The table lists the bulk modulus and volume per atom of 8 crystals of space group P-62m that contain magnesium, all calculated with PBEsol in VASP 6.6.1.

| crystal | bulk modulus (GPa) | volume per atom (Å³) |
|---|---|---|
| Mg5Cd | 42 | 21.6 |
| Mg2Be9Ga | 85 | 11.1 |
| MgCd5 | 57 | 20.7 |
| NaMg5 | 30 | 23.8 |
| Mg2Ge | 56 | 19.8 |
| Na5Mg | 11 | 32.4 |
| Mg4AsBr3Cl2 | 32 | 26.3 |
| Mg4AsBr5 | 29 | 28.7 |

Bulk modulus and volume per atom roughly move against each other: where the bulk modulus is higher, the volume per atom is mostly smaller. The trend fails for MgCd5 and Mg2Ge. MgCd5 leads in bulk modulus, 57 GPa to 56 GPa, and yet its volume per atom of 20.7 Å³ is larger than the 19.8 Å³ of Mg2Ge.